### Crystals that contain sulfur: calculated Young's modulus, bulk modulus and band gap

Calculations were carried out with VASP at the PBE level for 7 crystals that contain sulfur. The Young's modulus, bulk modulus and band gap obtained are listed below.

```
crystal,structure,Young's modulus (GPa),bulk modulus (GPa),band gap (eV)
Mg2C2S3O3,C2,25,35.1,2.5
CdZnS2,I-42d,64,61.1,1.4
Sc3BePS4,P-43m,89,80.8,1.3
SnSeS,Imma,54,34.1,0.4
HfS,WC type,236,153.8,0.0
InS,rock salt,32,57.0,0.0
Li2CuS2,P-4m2,42,39.0,0.0
```

Within this table, the bulk modulus shows no recognisable trend with the band gap.

With PBE, band gaps are generally obtained smaller than the measured values.